## Crystals of space group Pnnm, calculated lattice parameter a and lattice parameter b

The table lists lattice parameter a and lattice parameter b for 6 crystals of space group Pnnm, calculated with PET-OMAD-S+D3(BJ) in UPET 0.3.1.

| crystal | a (Å) | b (Å) |
|---|---|---|
| FeS2 | 4.33 | 5.29 |
| RuS2 | 4.46 | 5.54 |
| OsS2 | 4.47 | 5.57 |
| FeAs2 | 5.21 | 5.86 |
| RuAs2 | 5.40 | 6.13 |
| OsAs2 | 5.39 | 6.15 |

Of all entries, RuAs2 has the largest lattice parameter a, 5.40 Å, and FeS2 the smallest lattice parameter a, 4.33 Å. Lattice parameter b tends to be larger where lattice parameter a is larger. Compare RuAs2 and OsAs2. RuAs2 has a larger lattice parameter a (5.40 Å vs 5.39 Å), but its lattice parameter b is smaller: 6.13 Å vs 6.15 Å. For the 3 crystals that contain sulfur, mean lattice parameter a is 4.42 Å. For all others it is 5.33 Å.